Table of substitution energy, distance to the site's neighbours and change in volume per atom for point defects in crystals that contain hafnium

Listed below are the substitution energy, distance to the site's neighbours and change in volume per atom of 9 point defects in crystals that contain hafnium. All values were obtained from PBE+D3(BJ) calculations in VASP 6.6.1.

| crystal | crystal structure | defect | substitution energy (eV) | mean distance to neighbours (Å) | change in volume (%) |
|---|---|---|---|---|---|
| HfTeS | P-6m2 | Se-doped, cell of 24 atoms | 0.409 | 2.72 | 1.090 |
| Hf3TiSe8 | P2/m | Br-doped, cell of 24 atoms | -0.363 | 2.77 | 0.540 |
| HfPtTeSe3 | P3m1 | Y-doped, cell of 24 atoms | -1.039 | 2.81 | 0.350 |
| Hf2Te2SeS | P3m1 | Cl-doped, cell of 24 atoms | -0.079 | 2.70 | 0.333 |
| HfSeS | P-3m1 | Zr-doped, cell of 36 atoms | 0.009 | 2.67 | 0.068 |
| HfTe2 | CdI2 type | P-doped, cell of 27 atoms | 0.514 | 2.52 | -1.183 |
| Hf3Se5S | P3m1 | Ti-doped, cell of 36 atoms | 1.024 | 2.53 | -1.189 |
| HfWTe2S2 | P-6m2 | P-doped, cell of 24 atoms | 0.320 | 3.28 | -1.288 |
| Hf2TeSe3 | P3m1 | P-doped, cell of 24 atoms | 1.646 | 2.54 | -1.874 |

In general, the substitution energy is lower where the change in volume per atom is larger. An exception is Se-doped HfTeS: its change in volume per atom is larger than that of Cl-doped Hf2Te2SeS (1.090 % against 0.333 %), yet its substitution energy is higher (0.409 eV against -0.079 eV).

A further exception is P-doped HfTe2: its change in volume per atom of -1.183 % is larger than that of P-doped HfWTe2S2 (-1.288 %), yet its substitution energy of 0.514 eV is higher than that of P-doped HfWTe2S2 (0.320 eV). The largest change in volume per atom in the table is found for Se-doped HfTeS, with 1.090 %. The smallest change in volume per atom is that of P-doped Hf2TeSe3, with -1.874 %. The defects are treated as neutral. Defect energies are given with respect to exchange of atoms with the pure elements.